**Calculated density of states near the Fermi level and defect formation energy of silicon vacancies**

Listed below are 14 silicon vacancies with their density of states near the Fermi level and defect formation energy. These are calculated values, obtained with PBEsol in VASP 6.6.1.

```json
[
  {"crystal": "Si5C", "crystal structure": "I-4m2", "defect": "Si vacancy (site 1 of 3), cell of 29 atoms", "DOS within 0.4 eV of the Fermi level (states/eV per atom)": 0.056, "defect formation energy (eV)": 0.472},
  {"crystal": "Si14GeC", "crystal structure": "P3m1", "defect": "Si vacancy (site 6 of 14), cell of 47 atoms", "DOS within 0.4 eV of the Fermi level (states/eV per atom)": 0.142, "defect formation energy (eV)": 3.399},
  {"crystal": "Si4Ge3Sn", "crystal structure": "P3m1", "defect": "Si vacancy (site 4 of 4), cell of 31 atoms", "DOS within 0.4 eV of the Fermi level (states/eV per atom)": 0.185, "defect formation energy (eV)": 2.321},
  {"crystal": "Si3Ge3C", "crystal structure": "Cm", "defect": "Si vacancy (site 6 of 6), cell of 27 atoms", "DOS within 0.4 eV of the Fermi level (states/eV per atom)": 0.201, "defect formation energy (eV)": 1.873},
  {"crystal": "Si2Sn3", "crystal structure": "R-3m", "defect": "Si vacancy (next to 4 Sn), cell of 29 atoms", "DOS within 0.4 eV of the Fermi level (states/eV per atom)": 0.229, "defect formation energy (eV)": 0.664},
  {"crystal": "Si3Ge2C", "crystal structure": "Imm2", "defect": "Si vacancy (next to 2 C), cell of 29 atoms", "DOS within 0.4 eV of the Fermi level (states/eV per atom)": 0.253, "defect formation energy (eV)": 2.044},
  {"crystal": "WMoSi4", "crystal structure": "Cmmm", "defect": "Si vacancy (next to 3 Mo, 5 Si and 2 W), cell of 35 atoms", "DOS within 0.4 eV of the Fermi level (states/eV per atom)": 0.304, "defect formation energy (eV)": 3.094},
  {"crystal": "NbSiC2", "crystal structure": "R3m", "defect": "Si vacancy, cell of 27 atoms", "DOS within 0.4 eV of the Fermi level (states/eV per atom)": 0.305, "defect formation energy (eV)": 3.863},
  {"crystal": "Co3NiSi8", "crystal structure": "Cmmm", "defect": "Si vacancy (next to 3 Co and 1 Ni), cell of 23 atoms", "DOS within 0.4 eV of the Fermi level (states/eV per atom)": 0.371, "defect formation energy (eV)": 2.703},
  {"crystal": "Mo2SiGe3", "crystal structure": "Pmc2_1", "defect": "Si vacancy, cell of 23 atoms", "DOS within 0.4 eV of the Fermi level (states/eV per atom)": 0.413, "defect formation energy (eV)": 3.125},
  {"crystal": "ZrTiSi4", "crystal structure": "F222", "defect": "Si vacancy (next to 9 Si, 2 Ti and 3 Zr), cell of 35 atoms", "DOS within 0.4 eV of the Fermi level (states/eV per atom)": 0.425, "defect formation energy (eV)": 2.688},
  {"crystal": "Ta5Si3", "crystal structure": "P6_3/mcm", "defect": "Si vacancy, cell of 31 atoms", "DOS within 0.4 eV of the Fermi level (states/eV per atom)": 0.635, "defect formation energy (eV)": 2.276},
  {"crystal": "Ti3NbSi4", "crystal structure": "Pmmm", "defect": "Si vacancy (site 2 of 2), cell of 31 atoms", "DOS within 0.4 eV of the Fermi level (states/eV per atom)": 0.662, "defect formation energy (eV)": 2.278},
  {"crystal": "Ti4Si3Ge", "crystal structure": "P2/m", "defect": "Si vacancy (site 1 of 3), cell of 31 atoms", "DOS within 0.4 eV of the Fermi level (states/eV per atom)": 0.662, "defect formation energy (eV)": 2.378}
]
```

Of the crystals in the table, the Si vacancy in NbSiC2 has the highest defect formation energy, at 3.863 eV, and the Si vacancy in Si5C has the lowest defect formation energy, at 0.472 eV. As far as this table shows, the density of states near the Fermi level gives no clear indication of the defect formation energy.

The defects in question are neutral. In computing their energies, atoms are taken to be exchanged with the pure elements.